## Table of ionisation energy, band gap and electron affinity for films with (110) faces

The table lists ionisation energy, band gap and electron affinity for 9 films with (110) faces, calculated with HSE06+D3(BJ) in VASP. The geometries were taken from an earlier relaxation with r2SCAN.

```
crystal       crystal structure    film  ionisation energy (eV)  band gap (eV)  electron affinity (eV)
RbKIBr(110)              P4/mmm   6.9 Å                     6.5            5.1                    1.44
MgO(110)            zinc blende  21.2 Å                     6.7            4.5                    2.14
LiGe2N3(110)             Cmc2_1   4.8 Å                     6.1            3.4                    2.71
CdO(110)            zinc blende  10.8 Å                     6.5            1.5                    5.04
InAs(110)           zinc blende   8.6 Å                     5.3            1.5                    3.79
CdSnAs2(110)              I-42d   8.7 Å                     5.3            1.3                    4.06
CdGeAs2(110)              I-42d   6.3 Å                     5.5            1.0                    4.50
BeSnAs2(110)              I-42d  15.8 Å                     5.3            1.0                    4.32
Ca2AuN(110)                Cmcm  10.3 Å                     2.7            0.3                    2.41
```

There is a tendency for the ionisation energy to be higher in crystals whose band gap is larger. InAs(110) and CdGeAs2(110) go against this. The band gap is 1.5 eV for InAs(110) and 1.0 eV for CdGeAs2(110), while the ionisation energy is 5.3 eV for InAs(110) and 5.5 eV for CdGeAs2(110), so InAs(110) has the lower ionisation energy despite its larger band gap. For the band gap, the two ends of the table are Ca2AuN(110) at 0.3 eV and RbKIBr(110) at 5.1 eV. The 4 crystals that contain arsenic have a mean band gap of 1.2 eV. The others average 3.0 eV.